Listed below are the minimum direct gap and ionisation energy of 11 films that contain antimony, as obtained from calculations at the LDA level with SIESTA. Structural relaxation was carried out beforehand with a different method, PBE.

```
crystal            crystal structure    film  minimum direct gap (eV)  ionisation energy (eV)
GaIn2Sb2As(11-20)               P3m1   6.7 Å                    0.625                    4.86
AlIn2Sb3(100)                  I-4m2   4.6 Å                    1.092                    4.96
BaMg2Sb2(10-11)                P-3m1  11.2 Å                    0.839                    4.62
GaSb(110)                zinc blende  17.6 Å                    0.328                    4.57
AlGa2SbAs2(010)                   Cm   4.2 Å                    1.570                    5.32
In5Sb2As3(100)                  Imm2   6.8 Å                    0.643                    4.94
InSb(11-20)                 wurtzite   9.4 Å                    0.939                    4.88
Al6SbAs4P(010)                    Cm  18.4 Å                    1.212                    5.27
Ga2SbAs(11-20)                   R3m   6.4 Å                    0.496                    4.94
Al3Ga2Sb4As(100)                Imm2   8.7 Å                    0.612                    4.83
Al3GaSb4(11-20)                  R3m  11.0 Å                    0.823                    4.82
```

For most pairs of crystals in the table, the one with the higher ionisation energy also has the larger minimum direct gap. Ga2SbAs(11-20) and BaMg2Sb2(10-11) go against this tendency. Ga2SbAs(11-20) has the higher ionisation energy of the two (4.94 eV against 4.62 eV). Yet its minimum direct gap is smaller: 0.496 eV against 0.839 eV.

With ionisation energy values of 4.96 eV and 4.94 eV, AlIn2Sb3(100) and Ga2SbAs(11-20) are almost indistinguishable in this respect, whereas their minimum direct gap values, 1.092 eV and 0.496 eV, are clearly distinct. The mean minimum direct gap is 1.062 eV for the 5 entries that contain aluminium and 0.645 eV for all other entries. Of all entries, AlGa2SbAs2(010) has the largest minimum direct gap and GaSb(110) the smallest minimum direct gap, at 1.570 eV and 0.328 eV respectively.